For 10 point defects in crystals that contain tungsten I calculated the maximum shift of a host atom, density of states near the Fermi level, defect formation energy and outward shift of the neighbours with r2SCAN, using the unnamed plane-wave code. The results are in the table.

```
crystal,crystal structure,defect,max. shift of a host atom (Å),DOS within 0.4 eV of the Fermi level (states/eV per atom),defect formation energy (eV),mean outward shift of neighbours (Å)
W3MoSi8,Cmmm,"W vacancy (site 2 of 2), cell of 35 atoms",0.074,0.11,3.4,-0.04
IrWO5,Amm2,"W vacancy, cell of 27 atoms",0.550,0.45,9.8,0.16
Al2WMo5,P-4m2,"W vacancy, cell of 31 atoms",0.088,0.52,3.4,0.00
TaW7N8,Pm,"N vacancy (site 8 of 8), cell of 31 atoms",0.070,0.41,0.5,-0.03
WMo7N8,Pmm2,"N vacancy (site 3 of 4), cell of 31 atoms",0.055,0.38,1.5,-0.02
NbWSi2C4,P3m1,"Si vacancy (site 1 of 2), cell of 31 atoms",0.238,0.39,6.0,0.21
HfWCN,P3m1,"C vacancy, cell of 35 atoms",0.039,0.38,2.5,0.03
RuWO4,P-42_1m,"O vacancy (next to 1 Ru and 2 W), cell of 23 atoms",0.363,0.20,4.8,-0.16
Ti3WC4,R-3m,"W-on-Ti antisite (site 2 of 2), cell of 32 atoms",0.026,0.30,1.6,-0.01
YWO4,Cmmm,"O vacancy (4-fold site), cell of 23 atoms",0.566,0.12,3.9,-0.21
```

The outward shift of the neighbours ranged from −0.21 Å for the O vacancy in YWO4 up to 0.21 Å for the Si vacancy in NbWSi2C4. There was a general tendency for a larger outward shift of the neighbours to go with a higher density of states near the Fermi level. One exception was the Si vacancy in NbWSi2C4: its outward shift of the neighbours was larger than that of the W vacancy in Al2WMo5 (0.21 Å against 0.00 Å), yet its density of states near the Fermi level was lower (0.39 states/eV per atom against 0.52 states/eV per atom). The 3 crystals that contain carbon had a mean outward shift of the neighbours of 0.08 Å, against −0.04 Å for the rest.

Defect energies were computed for neutral defects, with atoms exchanged with the pure elements.